Calculated band gap, electron affinity and ionisation energy of films that contain tantalum

Calculations with PBE in SIESTA provided the band gap, electron affinity and ionisation energy for the 7 films that contain tantalum in the following table. All calculations use structures relaxed beforehand with PBEsol.

```
crystal         crystal structure    film  band gap (eV)  electron affinity (eV)  ionisation energy (eV)
MgTaNbO6(100)             P-42_1m   9.5 Å            2.8                   4.927                     7.7
MgTa2O6(001)             P4_2/mnm   9.2 Å            2.6                   4.798                     7.4
Ta2O5(010)                   Pmmn  13.0 Å            0.9                   4.564                     5.4
Li2TaNbO6(010)               Amm2   9.8 Å            3.0                   4.349                     7.4
TaNO(001)                    C2/m  19.2 Å            1.7                   4.249                     5.9
TaNbO5(100)                Pmn2_1   9.6 Å            2.0                   3.980                     6.0
LaTaO4(010)                Cmc2_1  14.7 Å            3.2                   2.831                     6.1
```

Of all entries, LaTaO4(010) has the largest band gap (3.2 eV) and Ta2O5(010) the smallest (0.9 eV). Crystals with a larger band gap mostly have a higher ionisation energy as well. One case against the tendency: LaTaO4(010), with a larger band gap than MgTaNbO6(100) (3.2 eV against 2.8 eV), has an ionisation energy of 6.1 eV, which is lower than the 7.7 eV of MgTaNbO6(100).